# Outward shift of the neighbours and density of states near the Fermi level of point defects in crystals that contain platinum

This table reports calculated outward shift of the neighbours and density of states near the Fermi level for 13 point defects in crystals that contain platinum. The calculations used r2SCAN+D3(BJ) in VASP 6.6.1.

| crystal | crystal structure | defect | mean outward shift of neighbours (Å) | DOS within 0.4 eV of the Fermi level (states/eV per atom) |
|---|---|---|---|---|
| HfPtTe2Se2 | P3m1 | Pt vacancy, cell of 23 atoms | -0.18 | 0.436 |
| Pt2SnSe6 | P-3m1 | Sn vacancy, cell of 35 atoms | -0.05 | 0.378 |
| Pt2TeSe2S | P3m1 | Pt vacancy (next to 3 S and 3 Te), cell of 23 atoms | 0.11 | 0.371 |
| PtTeSe | P3m1 | Te vacancy, cell of 26 atoms | 0.03 | 0.359 |
| PtPBr | P3m1 | P vacancy, cell of 26 atoms | 0.12 | 0.335 |
| Pt5Te2Se8 | P-3m1 | Se-on-Pt antisite (site 1 of 3), cell of 45 atoms | 0.14 | 0.273 |
| Pt2Se3S | P3m1 | S vacancy, cell of 23 atoms | 0.08 | 0.270 |
| Pt5TeSe8S | P3m1 | Pt vacancy (site 2 of 5), cell of 44 atoms | 0.07 | 0.269 |
| ZrPtTeSe3 | P3m1 | Pt vacancy, cell of 23 atoms | -0.12 | 0.266 |
| Zr2Pt3Se7S3 | P3m1 | Zr vacancy (next to 6 Se), cell of 44 atoms | -0.05 | 0.263 |
| Pt3TeSe4S | Cm | Te-on-Pt antisite (next to 2 S and 4 Se), cell of 27 atoms | 0.22 | 0.248 |
| PtSeS | P-3m1 | Se-on-S antisite, cell of 24 atoms | 0.04 | 0.123 |
| PtSnSe4 | P-3m1 | Se vacancy (next to 3 Sn), cell of 23 atoms | 0.00 | 0.090 |

Among the entries, the largest outward shift of the neighbours belongs to the Te-on-Pt antisite in Pt3TeSe4S, at 0.22 Å, and the smallest to the Pt vacancy in HfPtTe2Se2, at -0.18 Å. Sorting the crystals by density of states near the Fermi level does not produce any clear ordering in outward shift of the neighbours.